### Crystals of space group P4/mmm, with calculated Debye temperature, elastic constant C33, bulk modulus and shear modulus

This page collects calculated values of Debye temperature, elastic constant C33, bulk modulus and shear modulus for 16 crystals of space group P4/mmm. All calculations were carried out in UPET with PET-OMat-S.

| crystal | elastic Debye temperature (K) | C33 (GPa) | bulk modulus (GPa) | shear modulus (GPa) |
|---|---|---|---|---|
| NaVSO2 | 652 | 173.67 | 117 | 74.71 |
| W2TeO9 | 622 | 554.48 | 189 | 130.03 |
| TiNbAl6 | 612 | 230.39 | 111 | 86.71 |
| MnCoNi6 | 481 | 251.94 | 181 | 91.13 |
| Fe4CoNi5 | 470 | 280.37 | 174 | 85.71 |
| Mn3Fe13 | 469 | 220.81 | 150 | 82.66 |
| Al3Co2Ag | 444 | 152.76 | 129 | 64.02 |
| FeNi6Pt | 422 | 270.17 | 193 | 89.24 |
| TaRhRu2 | 399 | 337.77 | 256 | 118.16 |
| TiNbRu2 | 397 | 302.60 | 217 | 81.19 |
| FePd | 382 | 228.57 | 141 | 74.47 |
| Al2PtIr | 332 | 240.74 | 200 | 74.76 |
| MnFePd2 | 310 | 178.92 | 125 | 47.70 |
| Ti2TaRu4Mo | 304 | 233.90 | 221 | 53.44 |
| Mn2CdSi | 272 | 121.84 | 115 | 28.19 |
| ZnHgSeS | 230 | 98.84 | 62 | 27.17 |

There is a general tendency for the shear modulus to increase along with the elastic constant C33, with some departures from it. TiNbRu2 and TiNbAl6 run counter to this tendency. TiNbRu2 has the higher elastic constant C33 of the two, 302.60 GPa against 230.39 GPa, but a lower shear modulus, 81.19 GPa against 86.71 GPa. Whether all of these crystals can actually be made is not shown by such calculations, and some are known only on paper.